Calculated lattice parameter c, Poisson's ratio and Young's modulus of crystals of space group Aem2

For 10 crystals of space group Aem2 I have computed the lattice parameter c, Poisson's ratio and Young's modulus with PET-OMAD-S, using UPET 0.3.1. The results are collected in the table below.

```json
[
  {"crystal": "CdPbAs2", "c (Å)": 12.3441, "Poisson's ratio": 0.335, "Young's modulus (GPa)": 44.6},
  {"crystal": "ZnCuAgSnTe4", "c (Å)": 12.2790, "Poisson's ratio": 0.355, "Young's modulus (GPa)": 40.5},
  {"crystal": "CdCu2SnTe4", "c (Å)": 12.2677, "Poisson's ratio": 0.368, "Young's modulus (GPa)": 36.9},
  {"crystal": "ZnCd2HgSe2S2", "c (Å)": 11.7435, "Poisson's ratio": 0.360, "Young's modulus (GPa)": 48.7},
  {"crystal": "CdCu2SnTeSe3", "c (Å)": 11.6279, "Poisson's ratio": 0.349, "Young's modulus (GPa)": 50.6},
  {"crystal": "Cd2SiSnAs4", "c (Å)": 11.5667, "Poisson's ratio": 0.312, "Young's modulus (GPa)": 63.8},
  {"crystal": "CdGeAs2", "c (Å)": 11.4647, "Poisson's ratio": 0.318, "Young's modulus (GPa)": 62.0},
  {"crystal": "CdCu2SnSe4", "c (Å)": 11.4450, "Poisson's ratio": 0.369, "Young's modulus (GPa)": 44.7},
  {"crystal": "CdSiAs2", "c (Å)": 11.2209, "Poisson's ratio": 0.308, "Young's modulus (GPa)": 71.8},
  {"crystal": "Mo2Si3Ge", "c (Å)": 7.9107, "Poisson's ratio": 0.192, "Young's modulus (GPa)": 358.8}
]
```

By and large, Young's modulus and Poisson's ratio run against each other in this table. A counterexample: ZnCd2HgSe2S2 (Young's modulus 48.7 GPa, Poisson's ratio 0.360) and CdPbAs2 (Young's modulus 44.6 GPa, Poisson's ratio 0.335). The Young's modulus of ZnCd2HgSe2S2 is higher, yet its Poisson's ratio is higher. No crystal in the table exceeds CdCu2SnSe4 in Poisson's ratio (0.369), and none falls below Mo2Si3Ge (0.192).